## Table of mean nearest-neighbour distance, effective hole mass and minimum direct gap for crystals that contain selenium

Calculated values of mean nearest-neighbour distance, effective hole mass and minimum direct gap are given below for 12 crystals that contain selenium. All calculations were performed with PBE+D3(BJ) in GPAW.

```
crystal	structure	mean nearest-neighbour distance (Å)	hole mass (mₑ)	minimum direct gap (eV)
ZrHf2Se2S4	P3m1	2.57	0.305	1.21
YBiSe2S	R3m	2.78	0.828	1.18
WMoSe4	Pmma	2.53	0.903	1.05
Zr3Se2S4	P-1	2.58	0.505	1.04
WMo3Se8	Pmm2	2.53	0.904	1.04
Ga6TeSe3S2	P321	2.44	0.268	1.02
ZrSn4Se2S8	P3m1	2.60	0.582	1.01
ZrHf2SeS5	P3m1	2.56	0.306	1.01
Sn4Se5S3	Pm	2.65	0.726	0.79
Ga5In3Se8	Cm	2.51	0.167	0.53
Al2GaIn9Te3Se9	P31m	2.64	0.163	0.52
ScSb3Te5Se	Pm	2.88	0.124	0.48
```

At the top of the range in mean nearest-neighbour distance stands ScSb3Te5Se with 2.88 Å. At the bottom stands Ga6TeSe3S2 with 2.44 Å. No clear relation between the minimum direct gap and the mean nearest-neighbour distance is seen in this table.